We report the Young's modulus, transverse speed of sound and longitudinal speed of sound of 11 crystals that contain sulfur. All values were computed with HSE06 in the unnamed plane-wave code.

```
crystal	structure	Young's modulus (GPa)	transverse speed of sound (km/s)	longitudinal speed of sound (km/s)
LaS	rock salt	109.9	2.7	5.053
MgCd3S4	P-43m	52.1	2.2	4.541
ZnS	rock salt	133.5	3.3	5.790
YS	rock salt	115.6	3.0	5.763
MgS	zinc blende	56.6	3.2	6.519
BaS	rock salt	65.0	2.5	4.290
CeS	rock salt	137.2	2.9	5.111
MgCdS2	P-4m2	53.4	2.4	4.969
Mg3CdS4	P-43m	55.0	2.7	5.572
Lu4SeS3	Pm-3m	103.4	2.1	4.148
CdS	zinc blende	51.1	2.0	4.239
```

The Young's modulus reaches its maximum of 137.2 GPa for CeS. Its minimum, 51.1 GPa, belongs to CdS. We observe a positive trend between the transverse speed of sound and the Young's modulus. Exceptions may occur. Compare MgS with LaS. The transverse speed of sound is higher for MgS (3.2 km/s against 2.7 km/s). The Young's modulus is lower for MgS (56.6 GPa against 109.9 GPa). The trend likewise fails for Mg3CdS4 and Lu4SeS3. With 2.7 km/s against 2.1 km/s, Mg3CdS4 has the higher transverse speed of sound. The Young's modulus of Mg3CdS4 (55.0 GPa) is still lower than that of Lu4SeS3 (103.4 GPa). Averaged over the 4 crystals that contain cadmium, the Young's modulus is 52.9 GPa. The other crystals give a mean of 103.0 GPa.